I calculated the minimum direct gaps of 8 crystals of two elements with optB88-vdW, running CP2K 2026.2, and set out the values in the table below. The crystal structures used here had previously been relaxed with PBE+D3(BJ). The column of mean atomic masses stands apart from the others: its values follow from the composition alone.

| crystal | structure | mean atomic mass (u) | minimum direct gap (eV) |
|---|---|---|---|
| AuBr | P4_2/ncm | 138.4 | 1.386 |
| SnCl4 | P2/c | 52.1 | 2.202 |
| AuBr | I4_1/amd | 138.4 | 1.720 |
| ZrCl4 | P2/c | 46.6 | 3.598 |
| Nb2O5 | P2_1/m | 38.0 | 2.877 |
| GaSe | P-6m2 | 74.3 | 0.676 |
| HfCl4 | P2/c | 64.1 | 3.993 |
| WS2 | R3m | 82.7 | 1.937 |

The minimum direct gap ranges from 0.676 eV for GaSe to 3.993 eV for HfCl4. A higher mean atomic mass goes, in most cases, with a smaller minimum direct gap. A counterexample: AuBr (I4_1/amd) (mean atomic mass 138.4 u, minimum direct gap 1.720 eV) and GaSe (mean atomic mass 74.3 u, minimum direct gap 0.676 eV). The mean atomic mass of AuBr (I4_1/amd) is higher, yet its minimum direct gap is larger.